## Computed elastic constant C12, maximum zone-centre phonon frequency without LO shift and band gap for a set of crystals that contain phosphorus

Listed below are the elastic constant C12, maximum zone-centre phonon frequency without LO shift and band gap of 7 crystals that contain phosphorus, as obtained from calculations at the PBE+D3(BJ) level with VASP 6.6.1. With PBE+D3(BJ), calculated band gaps tend to fall below the measured values.

| crystal | C12 (GPa) | max. phonon at Γ, no LO shift (cm⁻¹) | band gap (eV) |
|---|---|---|---|
| PI3 (R-3) | 4.22 | 289.2 | 1.94 |
| InP (zinc blende) | 51.93 | 295.8 | 0.62 |
| WMoP2Cl2 (P-6m2) | 88.01 | 339.3 | 0.00 |
| Zn2PI (R3m) | 37.97 | 351.3 | 0.86 |
| TiPI (P3m1) | 20.98 | 356.7 | 0.63 |
| WPBr (R3m) | 40.72 | 398.5 | 0.00 |
| TaPbPCl (P3m1) | 40.96 | 442.4 | 0.00 |

On the whole, a larger band gap is accompanied by a lower elastic constant C12. An exception is InP. Its band gap (0.62 eV) is larger than that of WPBr (0.00 eV), yet its elastic constant C12, 51.93 GPa, is higher than the 40.72 GPa of WPBr.